**A table of density and formation energy for crystals that contain titanium**

All the values in the table below come from calculations, not measurements: PBEsol in GPAW was used to work out the density and formation energy of 8 crystals that contain titanium.

| crystal | structure | density (g/cm³) | formation energy (eV/atom) |
|---|---|---|---|
| Ti2NbWO8 | Immm | 6.365 | −2.6787 |
| Ti2CN | P-6m2 | 4.451 | −1.2232 |
| Ti6Si2Ge | P-62m | 4.944 | −0.7019 |
| Ti2AlAs3 | P-6m2 | 5.533 | −0.6145 |
| HfTi2VSi4Ge4 | C222 | 6.794 | −0.5124 |
| Ti2TaNbSi4 | Pmmm | 6.733 | −0.5052 |
| TiTaCo9W | P4mm | 11.548 | −0.2346 |
| TiNb | CsCl type | 6.984 | 0.0753 |

Of the crystals in the table, TiTaCo9W has the highest density, at 11.548 g/cm³, and Ti2CN has the lowest, at 4.451 g/cm³. There is a tendency here: the higher the density, the higher the formation energy. It does not hold for every pair. Not every pair follows this. The formation energy of Ti2NbWO8 (−2.6787 eV/atom) is lower than that of Ti6Si2Ge (−0.7019 eV/atom), even though Ti2NbWO8 has a higher density, 6.365 g/cm³ against 4.944 g/cm³.